# Maximum zone-centre phonon frequency without LO shift, mean nearest-neighbour distance and minimum optical phonon frequency of crystals of space group I4/mmm

Here we have calculated the maximum zone-centre phonon frequency without LO shift, mean nearest-neighbour distance and minimum optical phonon frequency for 11 crystals of space group I4/mmm, using PET-OMat-S as the method and UPET as the program, and collected the results in a table. One column needs no calculation at all: the mean atomic mass comes straight from the formula of each crystal.

```
crystal     mean atomic mass (u)  max. phonon at Γ, no LO shift (cm⁻¹)  mean nearest-neighbour distance (Å)  min. optical phonon at Γ (cm⁻¹)
Zr2W3N5                    80.40                                 620.8                               2.1887                           -201.9
Mg2Sn2PbS5                 65.35                                 323.8                               2.6427                           -103.8
Ti8Cr                      48.33                                 240.4                               2.6896                            -76.0
Zr2Pb3Te7                 141.44                                 223.2                               2.9584                            -71.8
Zn2AlCo3                   55.76                                 335.2                               2.4762                             97.7
TiAu2                     147.27                                 204.4                               2.8137                            109.2
Al4Co2AgRu                 54.34                                 351.2                               2.5001                            113.8
ZrV2Co2                    62.19                                 288.6                               2.4401                            118.3
Ti2AlPt                    79.45                                 333.5                               2.7409                            123.4
TiAl2Co2                   43.94                                 318.6                               2.5351                            164.6
YC2                        37.64                                1639.5                               1.6826                            316.9
```

The maximum zone-centre phonon frequency without LO shift and the mean nearest-neighbour distance generally move in opposite directions here: where the maximum zone-centre phonon frequency without LO shift is higher, the mean nearest-neighbour distance is usually smaller. The comparison of Ti2AlPt with ZrV2Co2 goes against the trend. Although Ti2AlPt has the higher maximum zone-centre phonon frequency without LO shift of the two, 333.5 cm⁻¹ rather than 288.6 cm⁻¹, its mean nearest-neighbour distance is larger: 2.7409 Å against 2.4401 Å. Reading down the column, we find that the mean nearest-neighbour distance is largest for Zr2Pb3Te7, at 2.9584 Å, and smallest for YC2, at 1.6826 Å.

In this table a negative phonon frequency should be read as an imaginary one. When a structure has an imaginary frequency, it is not stable in this form.